The table lists the effective hole mass and band gap of 7 single layers. All values were calculated with PBE in GPAW. The structures used here had first been relaxed with rev-vdW-DF2.

```
crystal     hole mass (mₑ)  band gap (eV)
BN                   0.628           4.59
Ge2SeS               0.295           1.29
GeSnSeS              0.348           1.05
Ge2Sn2Se3S           0.241           0.84
ScGe2SbSe5           0.301           0.77
ZnPtO2               1.288           0.64
B2SeC                0.253           0.58
```

Of all entries, BN had the largest band gap, at 4.59 eV, and B2SeC the smallest, at 0.58 eV. No clear connection between the band gap and the effective hole mass appeared in these data.